Films with (0001) faces: calculated electron affinity, ionisation energy and minimum direct gap

For 7 films with (0001) faces, the table reports electron affinity, ionisation energy and minimum direct gap. All entries come from r2SCAN+D3(BJ) calculations run in VASP. Structures used here were relaxed beforehand with PBEsol.

| crystal | crystal structure | film | electron affinity (eV) | ionisation energy (eV) | minimum direct gap (eV) |
|---|---|---|---|---|---|
| Al2O3(0001) | – | 9 Å, Al at the surface | 1.348 | 7.0 | 5.71 |
| Al3GaO6(0001) | – | 9 Å, Ga at the surface | 2.072 | 6.7 | 4.61 |
| SiO2(0001) | P3_221 | 9.1 Å | 4.391 | 8.7 | 4.36 |
| GeO2(0001) | P3_221 | 7.6 Å | 5.410 | 8.6 | 3.28 |
| Si3N4(0001) | P6_3/m | 7.3 Å | 3.704 | 6.0 | 2.32 |
| YbMg2Sb2(0001) | P-3m1 | 22.2 Å | 2.565 | 3.9 | 2.17 |
| Li2MgPb(0001) | P6_3/mmc | 4.3 Å | 2.244 | 2.8 | 0.56 |

Ionisation energy and minimum direct gap tend to rise together here: where the ionisation energy is higher, the minimum direct gap is usually larger too. For SiO2(0001) (ionisation energy 8.7 eV, minimum direct gap 4.36 eV) and Al2O3(0001) (ionisation energy 7.0 eV, minimum direct gap 5.71 eV), the tendency fails: the higher ionisation energy belongs to SiO2(0001), yet its minimum direct gap is smaller. Mean ionisation energy: 7.8 eV for the 4 crystals that contain oxygen, 4.2 eV for the others.